This table collects calculated bulk modulus and maximum zone-centre phonon frequency without LO shift for 8 crystals of space group R-3m, obtained with PBEsol as implemented in the unnamed plane-wave code.

<table>
<tr><th>crystal</th><th>bulk modulus (GPa)</th><th>max. phonon at Γ, no LO shift (cm⁻¹)</th></tr>
<tr><td>SnB3</td><td>134.1</td><td>795</td></tr>
<tr><td>YTaC2</td><td>224.9</td><td>676</td></tr>
<tr><td>CuBiO2</td><td>107.0</td><td>622</td></tr>
<tr><td>Sc2TeSe</td><td>79.2</td><td>257</td></tr>
<tr><td>Na4PdPt</td><td>22.4</td><td>179</td></tr>
<tr><td>AgAu4</td><td>163.7</td><td>167</td></tr>
<tr><td>K4PdPt</td><td>14.4</td><td>120</td></tr>
<tr><td>Rb4PdPt</td><td>13.0</td><td>78</td></tr>
</table>

On the whole, the maximum zone-centre phonon frequency without LO shift follows the bulk modulus, with a higher bulk modulus usually accompanied by a higher maximum zone-centre phonon frequency without LO shift. For AgAu4 and CuBiO2, the tendency is reversed. Although AgAu4 has the higher bulk modulus (163.7 GPa against 107.0 GPa), its maximum zone-centre phonon frequency without LO shift of 167 cm⁻¹ is lower than that of CuBiO2, 622 cm⁻¹. At 224.9 GPa, the bulk modulus of YTaC2 is the highest in the table, while Rb4PdPt has the lowest, 13.0 GPa.